We collect here the ionisation energy, band gap and electron affinity of 6 sheets that contain tellurium. LDA calculations in SIESTA provide every value. Before these calculations, the crystal structures had been relaxed with r2SCAN+D3(BJ).

| crystal | form | ionisation energy (eV) | band gap (eV) | electron affinity (eV) |
|---|---|---|---|---|
| CrGeTe3 | 2 layers | 5.22 | 0.379 | 4.839 |
| CrSiTe3 | 2 layers | 5.17 | 0.509 | 4.658 |
| BiSbTe3 | 2 layers | 5.17 | 0.521 | 4.651 |
| In2TeSe | 2 layers | 5.46 | 0.868 | 4.591 |
| GaTeCl | 3 layers | 6.67 | 2.260 | 4.407 |
| InTe | 2 layers | 5.13 | 0.924 | 4.205 |

Of all entries, GaTeCl shows the largest band gap (2.260 eV), while CrGeTe3 shows the smallest (0.379 eV). As a rule, the crystals with the larger electron affinity show the smaller band gap. One exception involves GaTeCl and InTe. Although GaTeCl has the larger electron affinity, with 4.407 eV against 4.205 eV, its band gap of 2.260 eV is larger than that of InTe, 0.924 eV.